## Crystals that contain bismuth compared by minimum optical phonon frequency, density and volume per atom

This table covers 9 crystals that contain bismuth. Its columns give the minimum optical phonon frequency, density and volume per atom, computed with PET-OMAD-S using UPET 0.3.1.

<table>
<tr><th>crystal</th><th>structure</th><th>min. optical phonon at Γ (cm⁻¹)</th><th>density (g/cm³)</th><th>volume per atom (Å³)</th></tr>
<tr><td>Ga3In2AuBi6</td><td>P3m1</td><td>13.0</td><td>7.8</td><td>33.669</td></tr>
<tr><td>Ge2Bi2Te5</td><td>Cm</td><td>−67.6</td><td>7.1</td><td>31.251</td></tr>
<tr><td>TlBiTeSe</td><td>R3m</td><td>45.8</td><td>8.3</td><td>31.050</td></tr>
<tr><td>InBi</td><td>Pmmn</td><td>18.9</td><td>9.3</td><td>28.921</td></tr>
<tr><td>AlBiAsP</td><td>P3m1</td><td>36.7</td><td>5.2</td><td>27.395</td></tr>
<tr><td>Y4GaPd4Bi</td><td>P4/m</td><td>56.5</td><td>8.3</td><td>21.205</td></tr>
<tr><td>Nb2BiPS4</td><td>P-3m1</td><td>27.0</td><td>5.9</td><td>19.477</td></tr>
<tr><td>RbBiO3</td><td>cubic perovskite</td><td>103.3</td><td>7.4</td><td>15.373</td></tr>
<tr><td>SrBiAsO6</td><td>P312</td><td>108.7</td><td>6.0</td><td>14.314</td></tr>
</table>

SrBiAsO6 has the highest minimum optical phonon frequency here, 108.7 cm⁻¹. Ge2Bi2Te5 has the lowest, −67.6 cm⁻¹. Put the volume per atom next to the minimum optical phonon frequency. Where the volume per atom is larger, the minimum optical phonon frequency is mostly lower. Compare TlBiTeSe with Nb2BiPS4. The volume per atom is 31.050 Å³ for TlBiTeSe and 19.477 Å³ for Nb2BiPS4. The minimum optical phonon frequency is 45.8 cm⁻¹ for TlBiTeSe and 27.0 cm⁻¹ for Nb2BiPS4. So here the trend breaks, since the minimum optical phonon frequency of TlBiTeSe is higher.

The table lists the phonon frequencies. Any negative value in it is really an imaginary frequency. Where one shows up, the structure is not stable in this form.